The table lists distance to the site's neighbours and change in volume per atom for 13 point defects in crystals that contain phosphorus. All values were calculated with r2SCAN in the unnamed plane-wave code.

| crystal | crystal structure | defect | mean distance to neighbours (Å) | change in volume (%) |
|---|---|---|---|---|
| In5As4P | I-4 | 25% Te | 2.9295 | 8.6 |
| AlGa5As3P3 | Pm | Te-doped, cell of 24 atoms | 2.6760 | 3.0 |
| CdGeP2 | I-42d | Bi-doped, cell of 40 atoms | 2.6694 | 2.5 |
| AlIn3P4 | P-42m | 6.25% Se, −2.4% biaxial strain in the (001) plane | 2.6642 | 0.9 |
| NaSrIn3P4 | P-43m | Pb-doped, cell of 36 atoms | 2.6546 | 3.7 |
| Ta2AsP | Imm2 | 5.56% Hf | 2.6124 | 0.7 |
| Cd2Si2As3P | C2 | Au-doped, cell of 32 atoms | 2.5389 | -0.8 |
| Al4AsP3 | Amm2 | S-doped, cell of 48 atoms | 2.4480 | -0.4 |
| Ga5As4P | Imm2 | Ge-doped, cell of 30 atoms | 2.4145 | 0.1 |
| AlP | zinc blende | Pd-doped, cell of 54 atoms | 2.3728 | -0.2 |
| Al2GaP3 | P3m1 | Zn-doped, cell of 24 atoms | 2.3658 | -0.2 |
| Mg2PN3 | Cmc2_1 | Na-doped, cell of 48 atoms | 2.2747 | 1.0 |
| CdSiP2 | I-42d | Ni-doped, cell of 40 atoms | 2.2692 | -2.3 |

For change in volume per atom, In5As4P with 25% Te leads with 8.6 %. Ni-doped CdSiP2 comes last with -2.3 %. The distance to the site's neighbours and the change in volume per atom tend to rise together. Crystals with a larger distance to the site's neighbours mostly have a larger change in volume per atom. Not every pair fits. For Au-doped Cd2Si2As3P, the distance to the site's neighbours is 2.5389 Å, larger than the 2.2747 Å of Na-doped Mg2PN3. Its change in volume per atom of -0.8 % is smaller than the 1.0 % of Na-doped Mg2PN3. Of the crystals listed, 3 contain indium. On average, their change in volume per atom is 4.4 %. For the others it is 0.3 %.